### Table of maximum atomic spin moment and gap between filled and empty levels for gallium vacancies in crystals that contain nitrogen

Using GPAW and PBEsol, we obtained the maximum atomic spin moment and gap between filled and empty levels of 6 gallium vacancies in crystals that contain nitrogen, listed in the table that follows. Structural relaxation was carried out separately, with PBE, ahead of these calculations.

```
crystal     crystal structure                                      defect  max. spin moment of an atom (μB)  gap between filled and empty levels (eV)
Ga5InN6                  P3m1  Ga vacancy (site 5 of 5), cell of 35 atoms                              0.26                                      0.00
GaAlN2                  P-4m2                Ga vacancy, cell of 31 atoms                              0.22                                      0.42
Al2Ga3InN6               P3m1  Ga vacancy (site 2 of 3), cell of 35 atoms                              0.27                                      0.00
GaN               zinc blende                Ga vacancy, cell of 31 atoms                              0.23                                      0.35
AlGa6InN8               P-42m  Ga vacancy (site 2 of 3), cell of 31 atoms                              0.23                                      0.03
Al2GaN3                    Cm  Ga vacancy (site 2 of 2), cell of 35 atoms                              0.23                                      0.22
```

The maximum atomic spin moment and the gap between filled and empty levels largely run against each other here: a larger maximum atomic spin moment usually comes with a smaller gap between filled and empty levels. The maximum atomic spin moment ranges from 0.22 μB for the Ga vacancy in GaAlN2 to 0.27 μB for the Ga vacancy in Al2Ga3InN6. Averaged over the 3 crystals that contain indium, the maximum atomic spin moment is 0.25 μB. For the remaining crystals it is 0.23 μB.